This table covers 6 crystals of space group Pm-3m that contain boron. Its columns give the shear modulus and lattice parameter a. The numbers come from PBE calculations run in GPAW. Note the mean atomic mass in the table. It depends only on the formula and is not a calculation result.

| crystal | shear modulus (GPa) | a (Å) | mean atomic mass (u) |
|---|---|---|---|
| Sc3InB | 56 | 4.682 | 52 |
| Sc3SnB | 70 | 4.650 | 53 |
| SrB6 | 111 | 4.198 | 22 |
| LaB6 | 132 | 4.152 | 29 |
| CaB6 | 85 | 4.148 | 15 |
| CeB6 | 119 | 4.118 | 29 |

The shear modulus is highest for LaB6. Its value is 132 GPa. The shear modulus is lowest for Sc3InB. Its value is 56 GPa. The lattice parameter a and the shear modulus tend to move in opposite directions. Where the lattice parameter a is larger, the shear modulus is usually lower. A few crystals may not follow this.

The trend has exceptions, and SrB6 and CaB6 are one example. SrB6 has a larger lattice parameter a than CaB6 (4.198 Å versus 4.148 Å). Still, the shear modulus of SrB6 is higher (111 GPa versus 85 GPa). The lattice parameter a hardly differs between LaB6 (4.152 Å) and CaB6 (4.148 Å). The shear modulus differs clearly: 132 GPa for LaB6, 85 GPa for CaB6.